**Effective hole mass and density for a set of crystals of 5 elements**

The effective hole mass and density given here for 11 crystals of 5 elements came from AM05 calculations run in SIESTA.

| crystal | structure | hole mass (mₑ) | density (g/cm³) |
|---|---|---|---|
| Mg4GaInAg2S8 | Amm2 | 0.96 | 3.4 |
| CsSnIBrCl | Pmmm | 0.39 | 4.1 |
| KNa2Ti2AgO6 | C2 | 2.16 | 3.8 |
| SrLi2TaNbO7 | I4mm | 1.56 | 5.7 |
| Mg3ZnTe2SeS | Pm | 0.64 | 3.7 |
| MgZn3Te2SeS | Pm | 0.32 | 4.7 |
| CuAg2TeS3Cl | Cm | 0.90 | 4.9 |
| Cu2AgTeS3Cl | Cm | 0.91 | 4.8 |
| RbZn2BCl2O3 | R32 | 2.06 | 2.9 |
| NaLiTaNbO6 | R3 | 2.66 | 5.8 |
| NbVZnCdO7 | P1 | 2.83 | 4.7 |

The density was highest for NaLiTaNbO6 and lowest for RbZn2BCl2O3, with values of 5.8 g/cm³ and 2.9 g/cm³. Knowing the density of a crystal here gave no clear indication of its effective hole mass. Averaged over the 3 crystals that contain niobium, the density was 5.4 g/cm³. For the remaining crystals the mean was 4.0 g/cm³.

Some of the crystals listed here exist only on paper. The calculations did not establish whether each of them can be made.